Point defects in crystals that contain phosphorus and their distance to the site's neighbours and change in volume per atom

Below you will find 20 point defects in crystals that contain phosphorus. Their distance to the site's neighbours and change in volume per atom were computed with SevenNet-0+D3(BJ) in SevenNet.

| crystal | crystal structure | defect | mean distance to neighbours (Å) | change in volume (%) |
|---|---|---|---|---|
| RuP4 | P-1 | 8.33% Si | 2.334 | 0.4 |
| Li3PS4 | Fmm2 | Si-doped, −0.75% biaxial strain in the (110) plane, cell of 32 atoms | 2.130 | 0.8 |
| K2BaMgP2O8 | P-3m1 | Bi-doped, cell of 42 atoms | 1.995 | 5.1 |
| Nb6AsP5 | C2 | 5.56% Ti | 2.514 | -0.3 |
| Cs3P2Cl9 | P-3m1 | Zn-doped, cell of 28 atoms | 2.192 | -0.1 |
| GaP | wurtzite | Hg-doped, cell of 36 atoms | 2.503 | 1.2 |
| Al2AsP | R3m | Sn-doped, +1.2% biaxial strain in the (0001) plane, cell of 28 atoms | 2.605 | 0.9 |
| GaAlP2 | R3m | Ge-doped, −2.4% biaxial strain in the (0001) plane, cell of 32 atoms | 2.415 | 0.5 |
| GaIn2AsP2 | Cc | 8.33% Sn | 2.569 | 0.0 |
| RuP2 | Pnnm | 12.5% Co | 2.248 | -1.8 |
| Ga6AsP5 | R3 | Al-doped, cell of 24 atoms | 2.353 | 0.0 |
| AlGa3P2N2 | P3m1 | Se-doped, cell of 32 atoms | 2.500 | 6.2 |
| Ga2InP3 | P3m1 | Sn-doped, cell of 24 atoms | 2.538 | 2.1 |
| Al4AsP3 | R3m | Ge-doped, cell of 32 atoms | 2.434 | 0.9 |
| Ga2SbP | P-4m2 | 12.5% Ge | 2.415 | 0.5 |
| AlGa5P6 | P3m1 | Zn-doped, cell of 36 atoms | 2.359 | 0.2 |
| YPO4 | I4_1/amd | F-doped, cell of 36 atoms | 1.676 | 1.0 |
| GaInP2 | Cm | Fe-doped, cell of 32 atoms | 2.164 | -2.0 |
| CdP2 | Pna2_1 | Sn-doped, cell of 24 atoms | 2.518 | 2.9 |
| ZnSnP2 | I-42d | Cu-doped, cell of 32 atoms | 2.275 | -2.2 |

Knowing the change in volume per atom of one of these crystals tells you little about its distance to the site's neighbours. The change in volume per atom ranges from -2.2 % for Cu-doped ZnSnP2 up to 6.2 % for Se-doped AlGa3P2N2.